Electron affinity, surface energy, minimum direct gap and mean nearest-neighbour distance of films that contain magnesium

For 16 films that contain magnesium, the electron affinity, surface energy, minimum direct gap and mean nearest-neighbour distance shown below come from calculations with PBEsol, run in VASP.

| crystal | crystal structure | film | electron affinity (eV) | surface energy (J/m²) | minimum direct gap (eV) | mean nearest-neighbour distance (Å) |
|---|---|---|---|---|---|---|
| MgWO4(110) | I4_1/amd | 9.5 Å | 3.37 | 0.54 | 3.9 | 1.8361 |
| MgSiO3(100) | C2/m | 20.7 Å | 3.27 | 1.13 | 3.3 | 1.7758 |
| Mg2SnO4(010) | Pbam | 14.7 Å | 3.73 | 1.07 | 3.1 | 1.9939 |
| MgTe(11-20) | wurtzite | 16.0 Å | 3.33 | 0.34 | 2.6 | 2.7577 |
| MgCdSeS(11-20) | P3m1 | 6.3 Å | 3.75 | 0.45 | 2.4 | 2.4542 |
| CaMgS2(11-20) | R-3m | 7.7 Å | 2.48 | 0.90 | 2.3 | 2.5224 |
| MgO(110) | rock salt | 11.9 Å | 2.54 | 2.36 | 2.1 | 2.0519 |
| MgSe(001) | rock salt | 13.6 Å | 3.52 | 0.41 | 2.1 | 2.6774 |
| MgPbS2(010) | Pmmn | 17.1 Å | 3.16 | 0.19 | 1.7 | 2.6201 |
| Mg2PCl(11-20) | P-6m2 | 13.4 Å | 3.54 | 0.32 | 1.5 | 2.5396 |
| MgSnAs2(11-20) | R3m | 4.3 Å | 4.18 | 0.46 | 1.3 | 2.5317 |
| MgCd2O3(11-20) | P3m1 | 5.1 Å | 4.34 | 0.93 | 1.3 | 2.0095 |
| Mg2Si(111) | antifluorite | 14.6 Å | 2.95 | 0.67 | 1.2 | 2.7098 |
| KMgSb(10-10) | P6_3mc | 8.3 Å | 1.87 | 0.35 | 0.8 | 2.9465 |
| KMgBi(100) | P4/nmm | 9.7 Å | 2.96 | 0.43 | 0.5 | 3.1055 |
| LiMgSb(110) | half-Heusler | 6.7 Å | 2.88 | 0.51 | 0.2 | 2.6669 |

Where the mean nearest-neighbour distance is larger, the minimum direct gap is mostly smaller. MgTe(11-20) and MgCd2O3(11-20) go against this tendency. MgTe(11-20) has the larger mean nearest-neighbour distance (2.7577 Å against 2.0095 Å), yet its minimum direct gap is larger than that of MgCd2O3(11-20): 2.6 eV compared with 1.3 eV. In mean nearest-neighbour distance, MgSe(001) and LiMgSb(110) hardly differ (2.6774 Å and 2.6669 Å), yet the minimum direct gap of MgSe(001) is 2.1 eV while that of LiMgSb(110) is 0.2 eV. Split the table in two. The 5 crystals that contain oxygen average 2.7 eV in minimum direct gap, the remainder 1.5 eV.